# Volume per atom and minimum direct gap of crystals that contain oxygen

For 15 crystals that contain oxygen, the volume per atom and minimum direct gap were calculated with LAK in VASP and are given in the table.

| crystal | volume per atom (Å³) | minimum direct gap (eV) |
|---|---|---|
| BaSrHfPbO6 (F-43m) | 15.123 | 2.76 |
| K3NaS2O8 (P-3m1) | 14.069 | 6.52 |
| Na2MgC2O6 (R-3) | 10.247 | 5.51 |
| ScInO3 (R3m) | 13.233 | 2.87 |
| Al2GaInO6 (R3) | 9.967 | 4.26 |
| Si2GeSnO8 (Cmm2) | 9.309 | 3.50 |
| ScGaO3 (R3m) | 11.928 | 2.68 |
| V2O5 (C2/c) | 10.416 | 1.74 |
| HfTiPb2O6 (Amm2) | 13.829 | 3.28 |
| CsBrO3 (R3m) | 19.756 | 4.50 |
| Sr2TaBiO6 (R-3) | 15.242 | 3.06 |
| Nb2O5 (C2/c) | 12.607 | 3.12 |
| Na2TaNbO6 (Pmm2) | 12.840 | 2.78 |
| MgSiO3 (Cmcm) | 8.168 | 6.19 |
| InCuO2 (R-3m) | 14.245 | 1.28 |

The values of minimum direct gap span from 6.52 eV for K3NaS2O8 down to 1.28 eV for InCuO2. In this set, the volume per atom does not follow the minimum direct gap in any clear way.